## Calculated maximum atomic spin moment and maximum gap near the Fermi level of point defects in crystals that contain nitrogen

For 7 point defects in crystals that contain nitrogen, the maximum atomic spin moment and maximum gap near the Fermi level were computed at the PBEsol level with CP2K 2026.2. The results are collected in the table. The crystal structures were relaxed beforehand with PBE.

```
crystal    crystal structure                        defect  max. spin moment of an atom (μB)  max. gap near the Fermi level (eV)
Si3Ge3N8                  C2    Al-doped, cell of 28 atoms                              0.12                                 2.5
SiGeN2O                 P2_1    In-doped, cell of 30 atoms                              0.27                                 3.1
Si3N4                   P31c    Bi-doped, cell of 28 atoms                              0.29                                 1.8
YAl3N4                  P3m1     C-doped, cell of 32 atoms                              0.57                                 1.6
AlGaIn2N4                 Pm  Ga vacancy, cell of 31 atoms                              0.72                                 0.4
Si5GeN8                  I-4     C-doped, cell of 28 atoms                              0.74                                 2.0
Ge3N4                  I-43d  Ge vacancy, cell of 27 atoms                              0.78                                 0.6
```

Of all entries, the maximum gap near the Fermi level is largest for In-doped SiGeN2O (3.1 eV) and smallest for the Ga vacancy in AlGaIn2N4 (0.4 eV). Where the maximum gap near the Fermi level is larger, the maximum atomic spin moment is, as a rule, smaller. Against this trend, the maximum atomic spin moment of C-doped Si5GeN8 (0.74 μB) is larger than that of C-doped YAl3N4 (0.57 μB), even though the maximum gap near the Fermi level of C-doped Si5GeN8 (2.0 eV) is larger than that of C-doped YAl3N4 (1.6 eV). A mean maximum gap near the Fermi level of 2.4 eV is found for the 4 crystals that contain silicon, compared with 0.9 eV for the remainder.